Listed below are 8 crystals that contain tellurium together with their mean nearest-neighbour distance and density. These values were obtained from AM05 calculations in VASP.

```
crystal,structure,mean nearest-neighbour distance (Å),density (g/cm³)
SnPbTe2,R-3m,3.17,7.42
CdSn2Te2Se,P3m1,3.01,6.71
InGeBiTe4,I-4m2,2.98,6.91
Sn3TeSeS,P3m1,2.95,6.10
MoTe2,Pa-3,2.75,7.93
Ge4Te2SeS,Pm,2.66,5.63
Zn4Te2SeS,C2,2.46,5.33
Be4Te3O,P-43m,2.03,5.19
```

At 7.93 g/cm³, the density of MoTe2 is the highest in this set. That of Be4Te3O, at 5.19 g/cm³, is the lowest. In general, crystals with a higher density also have a larger mean nearest-neighbour distance, although the relation is not strict.

The tendency is not followed by MoTe2 and CdSn2Te2Se. Here MoTe2 has the higher density, 7.93 g/cm³ compared with 6.71 g/cm³, while its mean nearest-neighbour distance of 2.75 Å is smaller than the value of 3.01 Å for CdSn2Te2Se. Separating the 3 crystals that contain sulfur from the rest gives mean densities of 5.69 g/cm³ and 6.83 g/cm³, respectively.

These results do not indicate whether each crystal can actually be made, and some of the crystals exist only on paper.